### Substitution energy, change in volume per atom and distance to the site's neighbours of point defects in crystals that contain zinc

For 13 point defects in crystals that contain zinc we calculated the substitution energy, change in volume per atom and distance to the site's neighbours with MACE-MPA-0, using MACE 0.3.16. The results are collected in the table below.

| crystal | crystal structure | defect | substitution energy (eV) | change in volume (%) | mean distance to neighbours (Å) |
|---|---|---|---|---|---|
| Zn4BeTe4Se | R3m | Sb-doped, cell of 30 atoms | 2.435 | 1.9 | 3.006 |
| ZnGa2Se4 | I-4 | Sb-doped, +3% biaxial strain in the (001) plane, cell of 35 atoms | 1.838 | 1.5 | 2.835 |
| ZnSe | zinc blende | Au-doped, cell of 32 atoms | 1.837 | 1.4 | 2.613 |
| ZnS | zinc blende | Br-doped, cell of 32 atoms | 0.363 | 1.0 | 2.656 |
| ZnCuAgSiTe4 | I-4 | Ge-doped, cell of 32 atoms | -0.030 | 0.7 | 2.682 |
| MgZnSn4O10 | Amm2 | In-doped, cell of 48 atoms | 0.756 | 0.5 | 2.192 |
| Cu2ZnSnS4 | I-42m | Cr-doped, cell of 40 atoms | 0.946 | 0.2 | 2.354 |
| MgZnCd4Te6 | Cm | In-doped, cell of 36 atoms | 0.659 | 0.2 | 2.880 |
| MgZn2O3 | Cm | Cu-doped, cell of 36 atoms | 4.609 | 0.1 | 2.034 |
| Sr2ZnSb2 | Ibam | Sn-doped, cell of 30 atoms | 1.014 | 0.0 | 2.768 |
| MgZnO2 | R-3m | Al-doped, cell of 28 atoms | -1.864 | -0.2 | 2.002 |
| ZnCdSeS | P3m1 | N-doped, −1% biaxial strain in the (0001) plane, cell of 36 atoms | 2.625 | -1.2 | 2.144 |
| Zn3Al2S6 | R3 | N-doped, cell of 33 atoms | 2.844 | -2.2 | 1.907 |

Of the crystals listed, Sb-doped Zn4BeTe4Se has the largest distance to the site's neighbours (3.006 Å) and N-doped Zn3Al2S6 has the smallest distance to the site's neighbours (1.907 Å). In most rows, a larger distance to the site's neighbours is paired with a larger change in volume per atom. Treat this as a tendency, not a rule. A counterexample: In-doped MgZnCd4Te6 (distance to the site's neighbours 2.880 Å, change in volume per atom 0.2 %) and Au-doped ZnSe (distance to the site's neighbours 2.613 Å, change in volume per atom 1.4 %). The distance to the site's neighbours of In-doped MgZnCd4Te6 is larger, yet its change in volume per atom is smaller. We consider neutral defects only, and the energies assume atoms are exchanged with the pure elements.